The mean nearest-neighbour distance, elastic constant C11, elastic constant C12 and Debye temperature of crystals that contain iron

Using UPET with PET-OMAD-S, the mean nearest-neighbour distance, elastic constant C11, elastic constant C12 and Debye temperature were calculated for 6 crystals that contain iron, and the results are gathered in the table.

| crystal | structure | mean nearest-neighbour distance (Å) | C11 (GPa) | C12 (GPa) | elastic Debye temperature (K) |
|---|---|---|---|---|---|
| FeSi | P2_13 | 2.2559 | 367.7 | 136.1 | 665 |
| NbFeAs | half-Heusler | 2.4458 | 295.1 | 115.9 | 422 |
| TaFeSb | half-Heusler | 2.5502 | 300.1 | 91.3 | 331 |
| NbFeBi | half-Heusler | 2.6011 | 289.5 | 90.2 | 294 |
| NbFeSb | half-Heusler | 2.5514 | 289.6 | 85.0 | 368 |
| NaFeAs | P4/nmm | 2.5312 | 110.8 | 28.5 | 319 |

The Debye temperature and the mean nearest-neighbour distance tend to run counter to each other, with a higher Debye temperature generally accompanied by a smaller mean nearest-neighbour distance. Still, there are departures from the trend, such as NbFeSb and NaFeAs. Here NbFeSb has the higher Debye temperature, at 368 K against 319 K, while its mean nearest-neighbour distance is larger, at 2.5514 Å against 2.5312 Å.